The table lists the volume per atom and density of states near the Fermi level of 6 crystals that contain cobalt, which I calculated with optPBE-vdW in VASP 6.6.1.

```
crystal    structure  volume per atom (Å³)  DOS within 0.2 eV of the Fermi level (states/eV per atom)
Al3CoNiRu       P3m1                 12.52                                                      0.485
CoGe            C2/m                 13.55                                                      0.575
TiCoSiGe      Pmn2_1                 13.88                                                      0.582
CaCoNiSi2      I-4m2                 15.36                                                      0.768
CaCoNiGe2      I-4m2                 16.76                                                      0.624
CaCoNiSn2      I-4m2                 20.82                                                      0.672
```

Of all entries, CaCoNiSi2 shows the highest density of states near the Fermi level, at 0.768 states/eV per atom, while the lowest density of states near the Fermi level belongs to Al3CoNiRu, at 0.485 states/eV per atom. Broadly, the volume per atom rises with the density of states near the Fermi level across the table, though not in every case. One exception is CaCoNiSi2: its density of states near the Fermi level is higher than that of CaCoNiGe2 (0.768 states/eV per atom against 0.624 states/eV per atom), yet its volume per atom is smaller (15.36 Å³ against 16.76 Å³). In the series CaCoNiSi2 0.768 states/eV per atom, CaCoNiGe2 0.624 states/eV per atom, CaCoNiSn2 0.672 states/eV per atom, where one element moves down a group, the density of states near the Fermi level does not change in one direction.